**Results for point defects in crystals that contain germanium: defect formation energy, density of states near the Fermi level and outward shift of the neighbours**

The table lists the defect formation energy, density of states near the Fermi level and outward shift of the neighbours of 6 point defects in crystals that contain germanium, calculated with PBEsol in the unnamed code.

\begin{tabular}{lrrrrr}
\hline
crystal & crystal structure & defect & defect formation energy (eV) & DOS within 0.4 eV of the Fermi level (states/eV per atom) & mean outward shift of neighbours (Å) \\
\hline
TiGe2 & Fddd & Ge vacancy, cell of 35 atoms & 1.92 & 0.5 & -0.057 \\
Zr5TaGe4 & P4/m & Zr vacancy (4-fold site), cell of 29 atoms & 3.07 & 0.6 & -0.037 \\
Si2Ge7Sn & R3m & Ge-on-Si antisite (next to 3 Ge and 1 Sn), cell of 40 atoms & -0.13 & 0.1 & 0.036 \\
Si4GeC2 & R3m & Si vacancy (site 7 of 8), cell of 41 atoms & 1.41 & 0.2 & 0.414 \\
SiGe2C & P3m1 & Ge-on-Si antisite (next to 4 C), cell of 32 atoms & 0.60 & 0.2 & 0.091 \\
W4Si5Ge3 & Amm2 & W vacancy (next to 6 Ge and 4 Si), cell of 23 atoms & 2.63 & 0.2 & -0.041 \\
\hline
\end{tabular}

At the extremes of defect formation energy stand the Zr vacancy in Zr5TaGe4 with 3.07 eV and the Ge-on-Si antisite in Si2Ge7Sn with -0.13 eV. As a tendency, crystals whose density of states near the Fermi level is higher also have a higher defect formation energy. An exception is the Ge vacancy in TiGe2: its density of states near the Fermi level is higher than that of the W vacancy in W4Si5Ge3 (0.5 states/eV per atom against 0.2 states/eV per atom), yet its defect formation energy is lower (1.92 eV against 2.63 eV).